Comparing mean nearest-neighbour distance, effective electron mass, formation energy and density across crystals that contain sulfur

The table gives calculated values for 7 crystals that contain sulfur. It shows the mean nearest-neighbour distance, effective electron mass, formation energy and density. We used LDA in VASP 6.6.1 for all of them.

| crystal | mean nearest-neighbour distance (Å) | electron mass (mₑ) | formation energy (eV/atom) | density (g/cm³) |
|---|---|---|---|---|
| Hf2TeSO2 (P2_1) | 2.261 | 0.9 | -2.5147 | 9.5 |
| ZrTiCd2S2O4 (I4mm) | 2.113 | 0.3 | -2.1200 | 5.3 |
| Mg2Cd2SeS3 (Pmm2) | 2.471 | 0.2 | -1.0380 | 3.9 |
| Mo2TeSeS2 (P3m1) | 2.483 | 0.6 | -0.7508 | 6.7 |
| K2SnAs2S6 (P-3) | 2.449 | 0.5 | -0.7059 | 3.4 |
| In2S3 (I4_1/amd) | 2.494 | 0.2 | -0.6682 | 4.7 |
| Cd3TeSeS (Imm2) | 2.597 | 0.1 | -0.4994 | 5.7 |

Crystals with a higher formation energy mostly have a smaller effective electron mass. This is a trend, not a strict rule. Compare Mo2TeSeS2 with ZrTiCd2S2O4. The formation energy is higher for Mo2TeSeS2 (-0.7508 eV/atom) than for ZrTiCd2S2O4 (-2.1200 eV/atom). But the effective electron mass of Mo2TeSeS2 (0.6 mₑ) is larger than that of ZrTiCd2S2O4 (0.3 mₑ). One more exception is K2SnAs2S6 compared with Mg2Cd2SeS3. Its formation energy is higher, -0.7059 eV/atom against -1.0380 eV/atom. Its effective electron mass is larger, 0.5 mₑ against 0.2 mₑ. 3 crystals in the table contain cadmium. Their mean effective electron mass is 0.2 mₑ. The other crystals have a mean effective electron mass of 0.6 mₑ. Hf2TeSO2 has the largest effective electron mass in the table, at 0.9 mₑ. Cd3TeSeS has the smallest effective electron mass, at 0.1 mₑ.

We cannot tell from these calculations whether every crystal here can be made. Some are only on paper.